Calculated band gaps for crystals that contain thallium

I calculated the band gaps for 7 crystals that contain thallium with PBE+D3(BJ), using CP2K 2026.2, and put the results in the table below. For the geometries, I used structures that had already been relaxed with PBEsol, a different method. The mean atomic mass isn't a calculated result. It follows directly from the formula.

<table>
<tr><th>crystal</th><th>structure</th><th>mean atomic mass (u)</th><th>band gap (eV)</th></tr>
<tr><td>Tl4C3</td><td>R-3m</td><td>121.9</td><td>0.000</td></tr>
<tr><td>Tl2Ge2I3Br3</td><td>Cm</td><td>117.4</td><td>0.596</td></tr>
<tr><td>BaMg2Tl</td><td>Heusler</td><td>97.6</td><td>0.000</td></tr>
<tr><td>Sr2Tl2CuO6</td><td>Cmce</td><td>67.6</td><td>0.000</td></tr>
<tr><td>TlCu7O4</td><td>C2/m</td><td>59.4</td><td>0.489</td></tr>
<tr><td>ZnGaTlO4</td><td>R3m</td><td>57.6</td><td>0.434</td></tr>
<tr><td>K2TlAgF6</td><td>Fm-3m</td><td>50.4</td><td>0.179</td></tr>
</table>

Comparing the band gap with the mean atomic mass across the table, there is no clear pattern.